Computed lattice parameter a and formation energy of crystals of space group R-3c

We calculate the lattice parameter a and formation energy of 6 crystals of space group R-3c with MS1 in VASP 6.6.1 and collect the values in the table below. Unlike the other columns, the mean atomic mass follows directly from the formula.

| crystal | a (Å) | mean atomic mass (u) | formation energy (eV/atom) |
|---|---|---|---|
| LaAlSe3 | 7.183 | 80.56 | -1.403 |
| Al5W | 4.913 | 53.12 | -0.155 |
| LaAlO3 | 5.380 | 42.78 | -3.477 |
| Al5Mo | 4.928 | 38.48 | -0.242 |
| NbAl5 | 5.051 | 37.97 | -0.265 |
| TiAl5 | 5.030 | 30.46 | -0.222 |

The formation energy ranges from -3.477 eV/atom for LaAlO3 to -0.155 eV/atom for Al5W. In most pairs of crystals, the one with the larger lattice parameter a has the lower formation energy. LaAlSe3 and LaAlO3 go against this tendency: LaAlSe3 has the larger lattice parameter a (7.183 Å against 5.380 Å), yet its formation energy is higher (-1.403 eV/atom against -3.477 eV/atom).